Computed defect formation energy and maximum shift of a host atom for hydrogen interstitials

The table below lists defect formation energy and maximum shift of a host atom for 13 hydrogen interstitials, calculated with r2SCAN+D3(BJ) in the unnamed code.

| crystal | crystal structure | defect | defect formation energy (eV) | max. shift of a host atom (Å) |
|---|---|---|---|---|
| AlGaO3 | R32 | H interstitial, cell of 41 atoms | 4.078 | 0.233 |
| AlBN2 | Pmc2_1 | H interstitial, cell of 65 atoms | 3.365 | 0.700 |
| GaN | wurtzite | H interstitial, +2% biaxial strain in the (0001) plane, cell of 37 atoms | 2.968 | 0.665 |
| LiHO | P4/nmm | H interstitial, cell of 49 atoms | 2.897 | 1.786 |
| SiGe3Sn2N8 | R3m | H interstitial, cell of 29 atoms | 1.722 | 0.364 |
| CsKAg4IBrCl4 | Pm | H interstitial, cell of 25 atoms | 1.420 | 2.144 |
| Se | P3_121 | H interstitial, cell of 28 atoms | 1.082 | 0.302 |
| Hf3Se5S | P3m1 | H interstitial, cell of 37 atoms | 1.012 | 0.112 |
| Cu3AgO2 | R-3m | H interstitial, cell of 25 atoms | 0.968 | 0.410 |
| PtTe2 | CdI2 type | H interstitial, cell of 28 atoms | 0.940 | 0.483 |
| W3MoTe4S4 | Pm | H interstitial, cell of 25 atoms | 0.899 | 0.249 |
| BaAgBi | P6_3/mmc | H interstitial, cell of 25 atoms | 0.537 | 0.313 |
| PdF5 | C2/c | H interstitial, cell of 37 atoms | -3.344 | 0.383 |

Of all entries, the H interstitial in AlGaO3 has the highest defect formation energy, at 4.078 eV. The H interstitial in PdF5 has the lowest, at -3.344 eV. I see no consistent connection between defect formation energy and maximum shift of a host atom in these data. The 3 crystals that contain nitrogen have a mean defect formation energy of 2.685 eV, the rest a mean of 1.049 eV.

The defects are neutral, and their energies are for atoms exchanged with the pure elements.